### Density and mean nearest-neighbour distance for a set of crystals that contain hafnium

Calculations with PBEsol in GPAW provide the density and mean nearest-neighbour distance of the 10 crystals that contain hafnium shown in the table below. The column of mean atomic mass is obtained from the formula of each crystal rather than from the calculations.

\begin{tabular}{lrrrr}
\hline
crystal & structure & mean atomic mass (u) & density (g/cm³) & mean nearest-neighbour distance (Å) \\
\hline
Ca2HfSnO6 & P4/mmm & 47 & 5.92 & 2.180 \\
HfTiO4 & Pnc2 & 48 & 7.15 & 1.914 \\
SrHfO3 & P4mm & 63 & 7.47 & 2.181 \\
HfAlRu3N3 & P-6m2 & 69 & 9.86 & 2.135 \\
YHfC2 & R-3m & 73 & 8.73 & 2.365 \\
HfPbO3 & P4mm & 87 & 10.15 & 2.139 \\
Hf3Ni2Si3 & Cmcm & 92 & 10.24 & 2.438 \\
Hf2Ta2WC5 & Imm2 & 96 & 14.21 & 2.224 \\
Hf2NiPt5Si8 & Pm & 101 & 10.75 & 2.449 \\
Hf2Pd & I4/mmm & 154 & 13.61 & 2.853 \\
\hline
\end{tabular}

Hf2Pd stands at the upper end of the range, with a mean nearest-neighbour distance of 2.853 Å, and HfTiO4 at the lower end, with 1.914 Å. A larger mean nearest-neighbour distance is, for the most part, accompanied by a higher mean atomic mass. Ca2HfSnO6 departs from this trend. Its mean nearest-neighbour distance is larger than that of HfAlRu3N3 (2.180 Å against 2.135 Å), yet its mean atomic mass is lower (47 u against 69 u).